Crystals of space group Fmmm: calculated volume per atom and density

Calculations with the unnamed code at the PBEsol level supply the volume per atom and density of the 12 crystals of space group Fmmm assembled in the table.

```
crystal  volume per atom (Å³)  density (g/cm³)
Si                      14.22              3.3
Rh                      14.22             12.0
Cr                      11.61              7.4
Zr                      22.57              6.7
Be                       8.79              1.7
Cd                      20.97              8.9
Ni                      10.80              9.0
I                       37.44              5.6
Pb                      31.96             10.8
W                       16.49             18.5
V                       12.95              6.5
Re                      15.58             19.8
```

No consistent connection between the volume per atom and the density emerges from these data. The density of a crystal is the mean atomic mass divided by the volume per atom. With the mass in u and the volume in Å³, multiplying by 1.6605 gives the density in g/cm³. The highest density in the set belongs to Re (19.8 g/cm³), and the lowest to Be (1.7 g/cm³).